**Density, Drude plasma energy, mean nearest-neighbour distance and c-axis product of resistivity and mean free path of elemental crystals**

Calculated quantities: density, Drude plasma energy, mean nearest-neighbour distance and c-axis product of resistivity and mean free path. Set: 7 elemental crystals. Method: optB88-vdW. Program: VASP 6.6.1.

| crystal | structure | density (g/cm³) | Drude plasma energy (eV) | mean nearest-neighbour distance (Å) | c-axis product of resistivity and mean free path (×10⁻¹⁶ Ω m²) |
|---|---|---|---|---|---|
| Be | hcp | 1.88 | 5.593 | 2.21 | 25.739 |
| Ti | hcp | 4.67 | 3.889 | 2.86 | 9.991 |
| Ti | P6/mmm | 4.73 | 3.206 | 2.69 | 14.623 |
| Tc | hcp | 11.27 | 8.148 | 2.71 | 3.859 |
| Ru | hcp | 12.16 | 8.715 | 2.66 | 3.837 |
| Re | hcp | 20.58 | 7.612 | 2.76 | 4.495 |
| Os | hcp | 21.92 | 8.418 | 2.70 | 4.339 |

On the whole, Drude plasma energy decreases as c-axis product of resistivity and mean free path increases. Entries with a larger c-axis product of resistivity and mean free path mostly show a lower Drude plasma energy. Be and Ti (hcp) deviate from this tendency. Be has the larger c-axis product of resistivity and mean free path of the two (25.739 ×10⁻¹⁶ Ω m² against 9.991 ×10⁻¹⁶ Ω m²), yet its Drude plasma energy is higher than that of Ti (hcp) (5.593 eV against 3.889 eV).